Calculations with LDA in SIESTA give the maximum atomic spin moment and work function of 9 films that contain chromium, collected in the table. Before the calculations, each crystal structure was relaxed with PBE.

| crystal | crystal structure | film | max. spin moment of an atom (μB) | work function (eV) |
|---|---|---|---|---|
| MnCrTe2(110) | P4/mmm | 11.5 Å | 4.43 | 4.44 |
| CrGeTe2(100) | Pnnm | 10.2 Å | 3.83 | 4.65 |
| CrAgTe2(11-20) | R3m | 6.2 Å | 3.58 | 5.09 |
| CrSb(10-10) | NiAs type | 7.0 Å | 3.28 | 4.96 |
| NaCrSeS(11-20) | R3m | 5.5 Å | 3.12 | 4.03 |
| NaCrSe2(11-20) | R-3m | 7.6 Å | 3.07 | 4.30 |
| Ti2CrN3(110) | I4/mmm | 4.2 Å | 2.46 | 3.33 |
| Li2CrO3(010) | Cc | 12.7 Å | 2.43 | 4.97 |
| CrSi(11-20) | P6_3/mmc | 4.2 Å | 2.30 | 4.95 |

Among these crystals, the maximum atomic spin moment of MnCrTe2(110) is largest, at 4.43 μB. That of CrSi(11-20) is smallest, at 2.30 μB. The maximum atomic spin moment and the work function show no clear relation in this table. For the 3 crystals that contain tellurium, the maximum atomic spin moment averages 3.95 μB, compared with 2.78 μB for the rest.